Below are maximum gap near the Fermi level, change in volume per atom and distance to the site's neighbours of 13 gallium-doped crystals. None of the values is measured. They were computed in VASP with r2SCAN.

| crystal | crystal structure | defect | max. gap near the Fermi level (eV) | change in volume (%) | mean distance to neighbours (Å) |
|---|---|---|---|---|---|
| CdAs2 | I4_122 | Ga-doped, cell of 24 atoms | 0.289 | −0.774 | 2.635 |
| SiPbC2 | P3m1 | Ga-doped, cell of 36 atoms | 0.466 | 0.803 | 2.122 |
| Si13Ge3 | Cm | Ga-doped, cell of 32 atoms | 0.471 | 0.459 | 2.406 |
| Si7Ge | P2_1/m | Ga-doped, cell of 32 atoms | 0.499 | 0.438 | 2.392 |
| ZnHgS2 | P3m1 | Ga-doped, cell of 36 atoms | 0.664 | 1.169 | 2.390 |
| Sn3N4 | P6_3/m | Ga-doped, cell of 28 atoms | 0.868 | −1.453 | 1.939 |
| Cd4Se3S | P-43m | Ga-doped, cell of 32 atoms | 1.017 | −0.247 | 2.442 |
| MgCuO2 | P2_1/m | Ga-doped, cell of 32 atoms | 1.191 | 0.595 | 1.941 |
| SiC | P6_3mc | Ga-doped, cell of 32 atoms | 2.311 | 1.229 | 1.995 |
| LiNbO3 | R3c | Ga-doped, cell of 40 atoms | 2.738 | −0.483 | 1.978 |
| SiGeO4 | Cmmm | Ga-doped, cell of 24 atoms | 4.115 | 1.247 | 1.932 |
| Si3GeO8 | C2 | Ga-doped, cell of 24 atoms | 5.077 | 2.538 | 1.817 |
| SiN2 | Pa-3 | Ga-doped, cell of 24 atoms | 5.125 | 2.932 | 2.008 |

The maximum gap near the Fermi level spans from 0.289 eV for Ga-doped CdAs2 to 5.125 eV for Ga-doped SiN2. Sorting by distance to the site's neighbours roughly reverses the order by maximum gap near the Fermi level. The crystals with a larger distance to the site's neighbours mostly show a smaller maximum gap near the Fermi level. Ga-doped Cd4Se3S goes against this trend. Its distance to the site's neighbours is larger than that of Ga-doped SiPbC2, 2.442 Å against 2.122 Å. Yet its maximum gap near the Fermi level is larger, 1.017 eV against 0.466 eV.